Calculated formation energy, volume per atom and density of crystals that contain scandium

The table lists the formation energy, volume per atom and density of 14 crystals that contain scandium, all calculated with MACE-MPA-0 in MACE.

| crystal | formation energy (eV/atom) | volume per atom (Å³) | density (g/cm³) |
|---|---|---|---|
| Sc2C (I4_1/amd) | -0.4724 | 17.22 | 3.28 |
| ScAlB2N4 (Pm) | -1.0323 | 8.72 | 3.56 |
| ScNbSi4 (I4/mmm) | -0.1857 | 17.32 | 4.00 |
| YSc3In2P6 (C2/m) | -0.9022 | 20.54 | 4.31 |
| YScO3 (P6_3/mmc) | -3.6791 | 13.86 | 4.36 |
| CsScNb2O7 (P4/mmm) | -2.6494 | 15.67 | 4.58 |
| Sc6FeSb2 (P-62m) | -0.5778 | 22.04 | 4.76 |
| ErScP2O8 (I-4m2) | -3.1424 | 11.50 | 4.84 |
| LaMgScO4 (Aem2) | -3.2379 | 13.12 | 4.92 |
| Ba3SrSc2Nb2O12 (P4mm) | -3.1721 | 14.39 | 5.58 |
| YSc3Ga3In2Sb9 (P31m) | -0.3101 | 26.48 | 6.13 |
| ScNb3 (P2/m) | 0.0801 | 19.02 | 7.06 |
| ScNi2Sn (Heusler) | -0.5617 | 15.32 | 7.62 |
| SmScIr4 (F-43m) | -0.7254 | 17.84 | 14.96 |

A higher formation energy usually goes with a larger volume per atom, although the trend is not strict. One exception involves Sc2C and YSc3In2P6. Although Sc2C has the higher formation energy, with -0.4724 eV/atom against -0.9022 eV/atom, its volume per atom of 17.22 Å³ is smaller than that of YSc3In2P6, 20.54 Å³.

A further exception involves ScNbSi4 and Sc6FeSb2. The formation energy of ScNbSi4 is higher than that of Sc6FeSb2 (-0.1857 eV/atom versus -0.5778 eV/atom), but the volume per atom of ScNbSi4, at 17.32 Å³, is smaller than the 22.04 Å³ of Sc6FeSb2. ScNb3 has the highest formation energy in the table, 0.0801 eV/atom, and YScO3 the lowest, -3.6791 eV/atom.